**A table of mean nearest-neighbour distance and surface energy for films with (010) faces that contain gallium**

Calculations with PET-OMat-S in UPET provide the mean nearest-neighbour distance and surface energy of the 19 films with (010) faces that contain gallium gathered in the table below.

| crystal | crystal structure | film | mean nearest-neighbour distance (Å) | surface energy (J/m²) |
|---|---|---|---|---|
| GaInS3(010) | Cm | 5.8 Å | 2.280 | 0.356 |
| Al4GaAsP4(010) | Cm | 3.9 Å | 2.321 | 0.648 |
| AlGa4P5(010) | Imm2 | 9.7 Å | 2.364 | 0.754 |
| AlGa2InP4(010) | Cm | 9.8 Å | 2.383 | 0.629 |
| Al2GaInP4(010) | Cm | 9.8 Å | 2.383 | 0.754 |
| Ga3AsP2(010) | Cm | 11.7 Å | 2.384 | 0.625 |
| Ga3As2P(010) | Imm2 | 11.8 Å | 2.414 | 0.560 |
| Ga4Sb2AsP(010) | Cm | 4.1 Å | 2.436 | 0.393 |
| GaAlAs2(010) | Cm | 6.0 Å | 2.468 | 0.669 |
| AlGa5As6(010) | Cm | 12.2 Å | 2.471 | 0.546 |
| AlGa2SbAs2(010) | Cm | 8.4 Å | 2.502 | 0.535 |
| Ga2SbAs(010) | Pmc2_1 | 7.3 Å | 2.545 | 0.385 |
| Ga(010) | Cmce | 15.3 Å | 2.601 | 0.702 |
| CaGaPt(010) | Pnma | 6.6 Å | 2.685 | 0.879 |
| Al5GaSb6(010) | Cm | 6.6 Å | 2.688 | 0.556 |
| GaIn2Sb3(010) | Imm2 | 13.5 Å | 2.767 | 0.363 |
| GaAlSb2(010) | Cm | 8.4 Å | 2.771 | 0.332 |
| SrAl2Ga2(010) | C2/m | 8.8 Å | 2.782 | 0.672 |
| SrGa2In2(010) | Imm2 | 9.8 Å | 2.901 | 0.447 |

In this table the mean nearest-neighbour distance does not follow the surface energy in any evident manner. Among the 6 crystals that contain antimony, the surface energy is 0.427 J/m² on average, while the remaining crystals give a mean of 0.634 J/m².